# A table of antimony-doped crystals and their maximum gap near the Fermi level and maximum atomic spin moment

For a first look at antimony-doped crystals, the table shows the maximum gap near the Fermi level and maximum atomic spin moment of 17 of them, as calculated with HSE06 in VASP 6.6.1. Keep in mind that the structures were first relaxed with PBEsol, and only then were the values calculated with another method.

```
crystal       crystal structure                                                              defect  max. gap near the Fermi level (eV)  max. spin moment of an atom (μB)
Sn3PbO4                       –                                   Sb-doped, sheet, cell of 32 atoms                               3.312                             0.053
HfSiC2                     P3m1                                          Sb-doped, cell of 32 atoms                               1.286                             0.107
PtGeSe2S2                     –                                   Sb-doped, sheet, cell of 36 atoms                               0.955                             0.140
Si2GeN4                      Cc                                          Sb-doped, cell of 28 atoms                               1.573                             0.185
ZrHfGe2O8                 I-4m2                                          Sb-doped, cell of 36 atoms                               3.178                             0.195
Sn3Se5S                       –                                   Sb-doped, sheet, cell of 27 atoms                               0.335                             0.203
Na3Ca2LiI2N2               Fmmm                                          Sb-doped, cell of 30 atoms                               1.179                             0.216
ZnSe                   wurtzite  Sb-doped, +2% biaxial strain in the (0001) plane, cell of 36 atoms                               1.520                             0.241
CdHgSeS                    P3m1                                          Sb-doped, cell of 36 atoms                               0.220                             0.253
MgO                   rock salt                                          Sb-doped, cell of 32 atoms                               3.681                             0.253
MgTe                   wurtzite                                          Sb-doped, cell of 36 atoms                               2.165                             0.292
NaS                    P6_3/mmc  Sb-doped, +1% biaxial strain in the (0001) plane, cell of 32 atoms                               1.093                             0.304
La3CuGeSe7                 P6_3                                          Sb-doped, cell of 24 atoms                               1.340                             0.309
LaS2                     P2_1/c                                          Sb-doped, cell of 24 atoms                               0.852                             0.317
AgCSN                      C2/c                                          Sb-doped, cell of 32 atoms                               2.085                             0.391
ZrTi2Pb3O9                   Pm                                          Sb-doped, cell of 30 atoms                               2.726                             0.426
Ca2Mn3O8                   C2/m                                          Sb-doped, cell of 26 atoms                               1.000                             2.996
```

The maximum atomic spin moment does not follow the maximum gap near the Fermi level in any clear way for these crystals. Of all the crystals in the table, Sb-doped MgO has the largest maximum gap near the Fermi level, 3.681 eV, and Sb-doped CdHgSeS has the smallest, 0.220 eV. If you take only the 5 crystals that contain oxygen, their maximum gap near the Fermi level averages 2.779 eV, compared with 1.217 eV for the rest.